**Crystals that contain arsenic: band gaps**

This brief covers 10 crystals that contain arsenic. The band gaps in the table come from my HSE06 calculations in VASP. Before these calculations, all structures were relaxed with PBE. The mean atomic mass is not a calculated result. It follows directly from the formula.

```
crystal        structure  mean atomic mass (u)  band gap (eV)
Ga2In2SbAs3          R3m                    89            0.0
In2AsP                C2                    84            0.7
Al2In2SbAs2P          Pm                    73            1.0
AlGa2In3As3P3       P31m                    69            0.8
Ca2Cd2AsPCl2        Pmm2                    60            0.8
TlAsF6               R-3                    49            5.9
BiSbAs2O10           P-1                    46            2.5
Al3InAsP3           Pmm2                    45            2.1
Al3As2P           C222_1                    44            2.2
Li2Zn2AsP          P-4m2                    42            1.6
```

As a rule, the band gap is smaller where the mean atomic mass is higher, with some exceptions. TlAsF6 and Li2Zn2AsP do not fit the tendency. With 49 u against 42 u, TlAsF6 has the higher mean atomic mass, while its band gap of 5.9 eV is larger than the 1.6 eV of Li2Zn2AsP. Averaged over the 5 crystals that contain indium, the band gap is 0.9 eV, against 2.6 eV for the rest. These calculations do not show whether every one of these crystals can be made, and some exist only on paper.